## Density, formation energy and band gap of crystals of space group P31m: calculated values

Using the unnamed code at the PBEsol level, the density, formation energy and band gap were worked out for 14 crystals of space group P31m, as the table shows.

```
crystal,density (g/cm³),formation energy (eV/atom),band gap (eV)
Al6PN5,3.103,-1.21,3.14
Mg5CdTe6,4.127,-0.75,2.06
AlGa2Ag3S6,5.188,-0.53,0.95
Cd6Se5S,5.537,-0.58,0.61
Mg3Zn2CdTe6,4.740,-0.60,1.30
Pb6Te3SeS2,6.460,-0.27,0.95
AlGa2In3N6,6.227,-0.35,0.56
Al3Ga2InP6,3.422,-0.45,1.45
In6PN5,6.496,0.02,0.00
Mg2ZnCd3Te6,5.130,-0.52,1.23
Si3Ge6SnPb2,5.699,0.22,0.00
Ga6PN5,5.711,-0.45,1.30
Al3GaIn5Sb3As6,5.116,-0.17,0.00
MgCd3Cu2O6,5.920,-0.99,0.00
```

The band gap and the density tended to move in opposite directions in this table. The tendency did not hold for Pb6Te3SeS2 and Al3GaIn5Sb3As6. Although Pb6Te3SeS2 had the larger band gap, 0.95 eV against 0.00 eV, its density was higher (6.460 g/cm³ against 5.116 g/cm³). No crystal in the table exceeded the density of In6PN5, which came to 6.496 g/cm³, and none fell below the 3.103 g/cm³ of Al6PN5.